The volume per atom and density shown here were calculated for 10 crystals that contain cobalt with MACE at the MACE-MPA-0 level. The mean atomic mass needs no calculation, since it follows from each formula.

| crystal | volume per atom (Å³) | density (g/cm³) | mean atomic mass (u) |
|---|---|---|---|
| Al4Co (P-1) | 14.64 | 3.785 | 33.37 |
| La2TiCoS6 (P4/mmm) | 19.79 | 4.841 | 57.70 |
| Co2NiSi6 (C2/c) | 13.08 | 4.869 | 38.34 |
| YCo2B2 (I4/mmm) | 11.89 | 6.380 | 45.68 |
| Al2FeCo3 (P-3m1) | 11.67 | 6.795 | 47.77 |
| AlFeCoNi (P4mm) | 11.85 | 7.022 | 50.11 |
| Al2Co3Cu3 (Fmmm) | 11.67 | 7.493 | 52.68 |
| Ti2TaCo6 (C222) | 12.57 | 9.248 | 70.03 |
| CoPtO2 (R-3m) | 10.87 | 10.924 | 71.50 |
| Fe2Co3Pt3 (P-4m2) | 13.27 | 13.664 | 109.22 |

Most crystals with a higher density also have a higher mean atomic mass, with some exceptions. The trend does not always hold. Al2FeCo3 has a higher density than La2TiCoS6 (6.795 g/cm³ against 4.841 g/cm³), yet its mean atomic mass is lower: 47.77 u compared with 57.70 u. Density is mean atomic mass over volume per atom. For La2TiCoS6, the volume per atom is 19.79 Å³, against 11.67 Å³ for Al2FeCo3. This is why La2TiCoS6 is the less dense of the two, even though its atoms are heavier. The density ranges from 3.785 g/cm³ for Al4Co to 13.664 g/cm³ for Fe2Co3Pt3.